Using VASP and PBE, I worked out the band gap, density and volume per atom of 6 crystals that contain cadmium. The results are gathered in the table.

```
crystal	structure	band gap (eV)	density (g/cm³)	volume per atom (Å³)
Ti2CdGeO6	R3	1.3	4.97	12.585
Hf4AlCdC2	P-6m2	0.0	10.57	17.228
Li2Cd4AuPt	R3m	0.0	9.66	18.384
Li4ZnCdCl8	F-43m	3.8	2.72	21.339
ZnCdBi4S8	I-4	1.2	5.61	26.846
CdSn2Te3	P-3m1	0.0	6.44	31.484
```

The density and the band gap largely move against each other: the higher the one, the smaller the other, as a rule.

Measured volumes are usually slightly smaller than those from PBE, so the densities from PBE are slightly too low.